The shear modulus and bulk modulus of 7 crystals that contain silicon in this table come from PET-OMAD-S calculations in UPET.

| crystal | structure | shear modulus (GPa) | bulk modulus (GPa) |
|---|---|---|---|
| MoSiO4 | Cmmm | 158.8 | 276 |
| Si7PbC8 | F-43m | 137.2 | 195 |
| Ti3TaSi3Ge | Pm | 94.3 | 152 |
| ZrTiV2Si8 | C222 | 107.7 | 148 |
| ZrHfSi2 | P2_1/c | 88.7 | 140 |
| SiP2 | Pa-3 | 71.0 | 115 |
| Si5Ge7 | P3 | 45.5 | 73 |

The shear modulus is highest for MoSiO4, at 158.8 GPa, and lowest for Si5Ge7, at 45.5 GPa. Where the bulk modulus is higher, the shear modulus is usually higher too. Compare Ti3TaSi3Ge and ZrTiV2Si8: the bulk modulus is higher for Ti3TaSi3Ge (152 GPa, against 148 GPa), but the shear modulus is lower (94.3 GPa, against 107.7 GPa).